### Calculated effective hole mass, mean nearest-neighbour distance and minimum optical phonon frequency of crystals that contain titanium

The table below lists the effective hole mass, mean nearest-neighbour distance and minimum optical phonon frequency of 11 crystals that contain titanium. All values were calculated with PBEsol in the unnamed code.

```
crystal      structure  hole mass (mₑ)  mean nearest-neighbour distance (Å)  min. optical phonon at Γ (cm⁻¹)
Cs2TiBr3Cl3        R3m           1.046                               2.6931                             39.0
TiSnPb2O6       P4/mmm           0.501                               2.1300                           -175.7
TiCdN2            P3m1           0.368                               2.0771                             41.8
ZrTiPb2O6           Cm           0.521                               2.0108                             27.5
SrCaTi2O6         Amm2           1.227                               2.0050                            -40.2
Zr2TiSn3O9        Amm2           0.514                               2.0040                           -129.7
NaTi2BiO6           R3           2.179                               1.9653                            101.1
Ca2Ti2MnO8        C2/m           3.086                               1.9536                            100.1
HfTiZn2O6           R3           2.164                               1.9519                             98.7
ZrTiGe2O6         I4mm           0.642                               1.9449                           -186.0
MgTiO3            C2/m           2.151                               1.8940                            129.0
```

Crystals with a higher minimum optical phonon frequency mostly have a larger effective hole mass as well, though this is a tendency and not a strict rule. Compare TiCdN2 with ZrTiGe2O6. Although TiCdN2 has the higher minimum optical phonon frequency (41.8 cm⁻¹ versus -186.0 cm⁻¹), its effective hole mass of 0.368 mₑ is smaller than the 0.642 mₑ of ZrTiGe2O6.

MgTiO3 is a further exception. Its minimum optical phonon frequency is higher than that of Ca2Ti2MnO8 (129.0 cm⁻¹ against 100.1 cm⁻¹), yet its effective hole mass is smaller than that of Ca2Ti2MnO8 (2.151 mₑ against 3.086 mₑ). Averaged over the 3 crystals that contain zirconium, the minimum optical phonon frequency is -96.1 cm⁻¹. For the remaining crystals the mean is 36.7 cm⁻¹. MgTiO3 has the highest minimum optical phonon frequency in the table (129.0 cm⁻¹), and ZrTiGe2O6 the lowest (-186.0 cm⁻¹).

When a negative frequency appears in the phonon table, it should not be taken literally. It marks an imaginary frequency, and that in turn means the structure is not stable as it stands.